## Table of mean nearest-neighbour distance and minimum direct gap for sheets that contain molybdenum

I ran PW91 calculations in GPAW for 8 sheets that contain molybdenum and collected their mean nearest-neighbour distance and minimum direct gap in the table below.

```
crystal,mean nearest-neighbour distance (Å),minimum direct gap (eV)
W3MoTe8,2.73,1.05
Mo2Te3S,2.57,1.12
MoSe2,2.54,1.42
W3MoSe8,2.55,1.47
MoSeS,2.46,1.54
MoS2,2.41,1.65
W3MoS8,2.42,1.73
W3MoO8,2.04,1.80
```

Crystals with a larger minimum direct gap tend to have a smaller mean nearest-neighbour distance, though not in every case. One exception is W3MoSe8: its minimum direct gap is larger than that of MoSe2 (1.47 eV against 1.42 eV), yet its mean nearest-neighbour distance is larger (2.55 Å against 2.54 Å). The minimum direct gap ranges from 1.05 eV for W3MoTe8 to 1.80 eV for W3MoO8.